**Calculated mean nearest-neighbour distance, surface energy, band gap and electron affinity of films with (11-20) faces**

This table holds 15 films with (11-20) faces. For each one it gives the mean nearest-neighbour distance, surface energy, band gap and electron affinity, as calculated with PBE in GPAW.

```
crystal,crystal structure,film,mean nearest-neighbour distance (Å),surface energy (J/m²),band gap (eV),electron affinity (eV)
BaCaF4(11-20),R-3m,6.3 Å,2.3929,0.39,5.24,1.0
Li2ICl(11-20),R-3m,8.0 Å,2.4603,0.07,3.95,2.1
BeSe(11-20),wurtzite,14.6 Å,2.2094,0.43,3.10,2.8
SnPbSe2(11-20),R-3m,4.3 Å,2.7911,0.15,1.27,3.4
InSb(11-20),wurtzite,4.7 Å,2.8121,0.28,1.40,3.6
Al2Ga3As5(11-20),R3m,4.1 Å,2.4298,0.49,1.74,3.7
Zn2TeS(11-20),R3m,6.2 Å,2.3870,0.24,1.88,3.7
Pb2TeSe(11-20),R-3m,9.0 Å,2.9330,0.23,1.02,3.8
Al2InSb3(11-20),P3m1,9.0 Å,2.7079,0.44,0.85,3.9
SnGeSiC(11-20),P3m1,3.8 Å,2.0077,0.69,0.75,4.0
NaBiTe2(11-20),R-3m,6.8 Å,3.1263,0.44,0.43,4.1
ZnGeSeC(11-20),R3m,7.1 Å,2.0752,0.55,0.65,4.3
Si6GeC(11-20),P3m1,3.7 Å,2.1288,0.62,0.76,4.4
Ga2SiTe(11-20),P3m1,6.2 Å,2.5118,0.47,0.56,4.4
Si3Ge4C(11-20),P3m1,7.6 Å,2.2249,0.72,0.31,4.4
```

Group the crystals that contain silicon. There are 4 of them, with a mean electron affinity of 4.3 eV. The others average 3.3 eV. The table shows a trend. When the band gap is larger, the electron affinity is mostly smaller. NaBiTe2(11-20) and Si6GeC(11-20) are a counterexample. With 0.76 eV against 0.43 eV, Si6GeC(11-20) has the larger band gap. But its electron affinity is larger: 4.4 eV, against 4.1 eV for NaBiTe2(11-20).